Let us work through a set of 10 platinum vacancies. Their outward shift of the neighbours, maximum shift of a host atom and density of states near the Fermi level were calculated with the unnamed plane-wave code at the PBEsol level and are listed below.

```
crystal,crystal structure,defect,mean outward shift of neighbours (Å),max. shift of a host atom (Å),DOS within 0.4 eV of the Fermi level (states/eV per atom)
PtRh,R-3m,"Pt vacancy, cell of 31 atoms",-0.054,0.086,1.514
PdPt2,I4/mmm,"Pt vacancy, cell of 26 atoms",-0.054,0.071,1.500
Pt7Ir,Cmmm,"Pt vacancy (site 2 of 3), cell of 31 atoms",-0.053,0.098,1.442
AuPt7,Fm-3m,"Pt vacancy (next to 12 Pt), cell of 31 atoms",-0.062,0.062,1.244
PtRu3,Imm2,"Pt vacancy, cell of 35 atoms",-0.052,0.090,1.064
FeNi2Pt,Cmmm,"Pt vacancy, cell of 31 atoms",-0.063,0.096,1.035
AgPt3,Cmmm,"Pt vacancy (site 1 of 2), +0.5% biaxial strain in the (110) plane, cell of 31 atoms",-0.032,0.108,0.888
Sc2MnPt9,P4/mmm,"Pt vacancy (site 4 of 4), cell of 23 atoms",-0.031,0.100,0.675
YGa3Pt,I-4m2,"Pt vacancy, cell of 24 atoms",-0.222,0.223,0.399
Ni5Pt2IrSi8,Pm,"Pt vacancy (next to 1 Ir, 2 Ni, 1 Pt and 6 Si), cell of 31 atoms",-0.074,0.203,0.278
```

The highest density of states near the Fermi level in the table belongs to the Pt vacancy in PtRh (1.514 states/eV per atom). The lowest belongs to the Pt vacancy in Ni5Pt2IrSi8 (0.278 states/eV per atom). Now compare density of states near the Fermi level with maximum shift of a host atom. On the whole, the crystals with a higher density of states near the Fermi level are the ones whose maximum shift of a host atom is smaller. A departure from this is found for the Pt vacancy in PtRh and the Pt vacancy in AuPt7. Although the density of states near the Fermi level of the Pt vacancy in PtRh is higher (1.514 states/eV per atom versus 1.244 states/eV per atom), its maximum shift of a host atom is larger (0.086 Å versus 0.062 Å).